Below are calculated Young's modulus and transverse speed of sound for 14 crystals of two elements. Method: AM05, program: SIESTA.

```
crystal     structure  Young's modulus (GPa)  transverse speed of sound (km/s)
NbC         rock salt                 531.70                               5.3
HfC         rock salt                 465.31                               3.9
BP        zinc blende                 359.16                               7.3
HfSi2            Fddd                 273.34                               3.7
NbAs           I4_1md                 243.03                               3.4
SrO         rock salt                 152.40                               3.5
YS          rock salt                 122.63                               3.1
LaS         rock salt                 111.74                               2.8
In2Ni    antifluorite                  99.82                               2.1
LiGa            Fd-3m                  82.14                               2.8
NaH         rock salt                  44.45                               3.7
CdSe         wurtzite                  40.93                               1.7
NaCd3      Cu3Au type                  39.66                               1.5
KH          rock salt                  24.39                               2.7
```

NbC has the highest Young's modulus in the table at 531.70 GPa, and KH the lowest at 24.39 GPa. Crystals with a higher Young's modulus mostly have a higher transverse speed of sound as well, though not in every case. This does not hold for YS and NaH, though: the Young's modulus of YS is higher (122.63 GPa compared with 44.45 GPa), yet its transverse speed of sound is lower than that of NaH (3.1 km/s compared with 3.7 km/s).